Calculated maximum gap near the Fermi level, distance to the site's neighbours and change in volume per atom of point defects in crystals that contain oxygen

For 6 point defects in crystals that contain oxygen, the maximum gap near the Fermi level, distance to the site's neighbours and change in volume per atom below were calculated with SCAN+rVV10 using VASP.

| crystal | crystal structure | defect | max. gap near the Fermi level (eV) | mean distance to neighbours (Å) | change in volume (%) |
|---|---|---|---|---|---|
| AlAgO2 | P6_3/mmc | 6.25% S | 1.85 | 2.24 | 4.174 |
| SrBi2O4 | C2/m | Cd-doped, cell of 28 atoms | 1.50 | 2.21 | −1.699 |
| SnO2 | P4_2/mnm | Si-doped, cell of 24 atoms | 1.30 | 2.21 | 5.883 |
| MgMoO4 | P2/c | Ag-doped, cell of 24 atoms | 1.24 | 2.20 | 3.344 |
| Pb3O4 | Pbam | Al-doped, cell of 28 atoms | 0.88 | 1.99 | −4.908 |
| WO3 | P6/mmm | 11.1% Ag | 0.26 | 1.95 | −0.069 |

As a rule, the distance to the site's neighbours is larger where the maximum gap near the Fermi level is larger. The maximum gap near the Fermi level ranges from 0.26 eV for WO3 with 11.1% Ag to 1.85 eV for AlAgO2 with 6.25% S.